Calculated minimum direct gaps of crystals that contain selenium

We ran evGW@r2SCAN calculations in VASP on 11 crystals that contain selenium and collected their minimum direct gaps in the table below. We did not relax the structures again here. They come from an earlier relaxation with PBEsol. The mean atomic mass column is taken from the formula, not from any of the runs.

\begin{tabular}{lrr}
\hline
crystal & mean atomic mass (u) & minimum direct gap (eV) \\
\hline
Mg3Be2Se4S (I-4m2) & 44 & 4.67 \\
Zn3Be2Se4S (I-4m2) & 56 & 3.64 \\
Y2Se3 (P-3m1) & 83 & 2.82 \\
BeCdTeSe (P3m1) & 82 & 2.75 \\
LiInCd2Se4 (I-42m) & 83 & 2.51 \\
Be2Cd3Se4S (I-4m2) & 70 & 2.37 \\
NaInCd2Se4 (I-42m) & 85 & 2.31 \\
ZnCdTeSe (P3m1) & 96 & 2.09 \\
ZnCd3Se4 (P-43m) & 90 & 1.83 \\
HgPbSeS (P3m1) & 130 & 1.49 \\
ZnHgSeS (P3m1) & 94 & 1.35 \\
\hline
\end{tabular}

If you sort by minimum direct gap, you will see the mean atomic mass fall as the minimum direct gap rises for most of the crystals, though not for every one. For Y2Se3 and Be2Cd3Se4S the rule breaks down. The minimum direct gap is 2.82 eV for Y2Se3 and 2.37 eV for Be2Cd3Se4S, while the mean atomic mass is 83 u for Y2Se3 and 70 u for Be2Cd3Se4S, so the mean atomic mass of Y2Se3 is higher.

For the 4 entries that contain beryllium, the mean minimum direct gap comes to 3.36 eV. For all other entries it is 2.06 eV. Of all the entries, Mg3Be2Se4S has the largest minimum direct gap, at 4.67 eV, and ZnHgSeS has the smallest, at 1.35 eV.